## Calculated electron affinity and ionisation energy of films with (11-20) faces

This table contains electron affinity and ionisation energy of 8 films with (11-20) faces, computed at the PBE level with GPAW with local orbitals.

| crystal | crystal structure | film | electron affinity (eV) | ionisation energy (eV) |
|---|---|---|---|---|
| CdHgSeS(11-20) | R3m | 6.5 Å | 4.40 | 5.601 |
| Si3Ge2SnC2(11-20) | P3m1 | 9.1 Å | 4.28 | 4.332 |
| AuSbTe2(11-20) | R3m | 4.1 Å | 3.61 | 3.664 |
| Ga2BiSb(11-20) | R3m | 11.2 Å | 3.95 | 4.092 |
| B2PN(11-20) | R3m | 8.7 Å | 4.39 | 4.672 |
| SnPb2SeS2(11-20) | P3m1 | 6.4 Å | 3.64 | 4.250 |
| Mg2PBr(11-20) | R3m | 16.9 Å | 4.28 | 5.070 |
| GaAlSb2(11-20) | R3m | 6.6 Å | 4.49 | 4.609 |

Crystals with a larger electron affinity mostly have a higher ionisation energy as well. One exception is given by GaAlSb2(11-20) and Mg2PBr(11-20), with values of electron affinity of 4.49 eV and 4.28 eV and values of ionisation energy of 4.609 eV and 5.070 eV. Here the crystal with the larger electron affinity, GaAlSb2(11-20), has the lower ionisation energy.

At the top of the range in ionisation energy stands CdHgSeS(11-20) with 5.601 eV. At the bottom stands AuSbTe2(11-20) with 3.664 eV. Among the listed crystals, 3 contain antimony. Their mean ionisation energy is 4.122 eV, compared with 4.785 eV for the rest.